I calculated the longitudinal speed of sound, lattice parameter a and effective hole mass of 6 crystals of space group P-4m2 with PBEsol, using ABINIT, and the table lists the results.

```
crystal     longitudinal speed of sound (km/s)  a (Å)  hole mass (mₑ)
MgHgS2                                    4.01   4.11           0.340
Ga2AsP                                    5.45   3.92           0.142
Al2Ga3InP6                                6.23   3.91           0.253
ScInN2                                    6.16   3.50           1.110
YGaN2                                     5.82   3.46           1.374
InBN2                                     7.60   2.92           0.301
```

Where one crystal has a higher longitudinal speed of sound than another, its lattice parameter a is usually smaller. Al2Ga3InP6 has a higher longitudinal speed of sound than YGaN2 (6.23 km/s against 5.82 km/s), yet its lattice parameter a is larger: 3.91 Å against 3.46 Å. Of the crystals listed, InBN2 has the highest longitudinal speed of sound, 7.60 km/s, and MgHgS2 the lowest, 4.01 km/s.